## Results for crystals of space group Cm: maximum zone-centre phonon frequency without LO shift, bulk modulus, Young's modulus and Poisson's ratio

Here are 17 crystals of space group Cm. For each one we give the maximum zone-centre phonon frequency without LO shift, bulk modulus, Young's modulus and Poisson's ratio, calculated with MACE-MPA-0 in MACE.

```
crystal,"max. phonon at Γ, no LO shift (cm⁻¹)",bulk modulus (GPa),Young's modulus (GPa),Poisson's ratio
Si5Ge3C2,554,91,94.99,0.33
ScIn3O6,619,132,102.88,0.37
Sc3Al2GaN6,710,142,145.06,0.33
Y2SiGeO7,957,127,133.29,0.32
GaIn2As2P,323,60,68.23,0.31
ZnSiO3,990,97,117.91,0.30
Al2GaInS6,443,65,74.37,0.31
Si10GePb,440,74,96.24,0.28
GaIn4Sb4P,309,45,51.12,0.31
Ge3Pb,252,49,43.86,0.35
Al4B2As5P,439,77,88.13,0.31
Si4GeSn,415,59,71.62,0.30
Zn4Cd2Te3S3,268,45,49.88,0.32
GeSnS2,245,35,37.67,0.32
Al5CoAg,315,90,83.92,0.34
FeCo3B4,703,246,328.07,0.28
MgZnGe2O6,783,112,143.47,0.29
```

The highest maximum zone-centre phonon frequency without LO shift belongs to ZnSiO3 (990 cm⁻¹). The lowest maximum zone-centre phonon frequency without LO shift belongs to GeSnS2 (245 cm⁻¹). Crystals with a higher maximum zone-centre phonon frequency without LO shift tend to have a higher Young's modulus as well. The tendency does not always hold. For ZnSiO3 the maximum zone-centre phonon frequency without LO shift is 990 cm⁻¹, for FeCo3B4 it is 703 cm⁻¹. The Young's modulus of ZnSiO3 is 117.91 GPa, which is lower than the 328.07 GPa of FeCo3B4. The 4 crystals that contain oxygen have a mean maximum zone-centre phonon frequency without LO shift of 837 cm⁻¹. For the others the mean is 417 cm⁻¹.